## Table of calculated longitudinal speed of sound, Young's modulus and Poisson's ratio: crystals that contain nickel

For 8 crystals that contain nickel, the longitudinal speed of sound, Young's modulus and Poisson's ratio were calculated with PBEsol using VASP 6.6.1, and the results are given in the table.

| crystal | longitudinal speed of sound (km/s) | Young's modulus (GPa) | Poisson's ratio |
|---|---|---|---|
| NiTe2 (Pa-3) | 4.226 | 107.0 | 0.31 |
| ScNiSb (half-Heusler) | 5.579 | 180.2 | 0.24 |
| ZnNiCu2 (P4/mmm) | 5.396 | 190.5 | 0.31 |
| FeCoNi (I4mm) | 5.936 | 213.4 | 0.33 |
| NbNiGe (P6_3mc) | 5.888 | 232.7 | 0.29 |
| Ni3Tc (Cu3Au type) | 5.953 | 239.6 | 0.33 |
| NiRuSi2 (P2_1) | 7.047 | 273.4 | 0.30 |
| Ni3Si (Cu3Au type) | 6.961 | 304.5 | 0.29 |

- A broad positive relation between Young's modulus and longitudinal speed of sound is seen: the crystals with a higher Young's modulus mostly show a higher longitudinal speed of sound.
- Counter to the trend, ZnNiCu2 shows a longitudinal speed of sound of 5.396 km/s, which is lower than the 5.579 km/s found for ScNiSb, even though ZnNiCu2 has the higher Young's modulus (190.5 GPa against 180.2 GPa).
- Values of the longitudinal speed of sound range from 4.226 km/s for NiTe2 to 7.047 km/s for NiRuSi2.